Density, density of states near the Fermi level and lattice parameter a of crystals of space group P6/mmm that contain copper

This table lists the density, density of states near the Fermi level and lattice parameter a of 13 crystals of space group P6/mmm that contain copper, which I calculated with r2SCAN in VASP 6.6.1. The column with the mean atomic mass comes from the formulas, not from the calculations.

| crystal | density (g/cm³) | DOS within 0.2 eV of the Fermi level (states/eV per atom) | a (Å) | mean atomic mass (u) |
|---|---|---|---|---|
| CaCu5 | 6.677 | 0.4 | 5.0750 | 59.6 |
| LuCu5 | 9.602 | 0.5 | 4.9433 | 82.1 |
| CdCu5 | 8.638 | 0.3 | 4.8320 | 71.7 |
| Cu3W4 | 15.776 | 0.8 | 4.7822 | 132.3 |
| LaCu2 | 7.139 | 0.6 | 4.3052 | 88.7 |
| SrCu5 | 7.125 | 0.5 | 5.2435 | 67.6 |
| Ta4Cu3 | 14.279 | 0.7 | 4.9293 | 130.6 |
| NaCu2 | 5.563 | 0.3 | 4.4932 | 50.0 |
| LaCu5 | 8.115 | 0.7 | 5.1454 | 76.1 |
| LiCu2 | 6.014 | 0.3 | 4.1852 | 44.7 |
| LaCu3Pt2 | 11.822 | 0.3 | 5.2446 | 120.0 |
| Nb4Cu3 | 8.778 | 0.9 | 4.9434 | 80.3 |
| LiCu5 | 6.665 | 0.3 | 4.8231 | 54.1 |

I find the highest density for Cu3W4 (15.776 g/cm³) and the lowest density for NaCu2 (5.563 g/cm³). On the whole, a higher density goes with a higher mean atomic mass in this table.

CdCu5 has a higher density than LaCu2 (8.638 g/cm³ against 7.139 g/cm³), yet its mean atomic mass is lower (71.7 u against 88.7 u). Its atoms taking up more room (20.62 Å³ per atom against 13.78 Å³ for CdCu5) is what makes LaCu2 the less dense crystal, even with its heavier atoms. Density is simply the mean atomic mass divided by the volume per atom.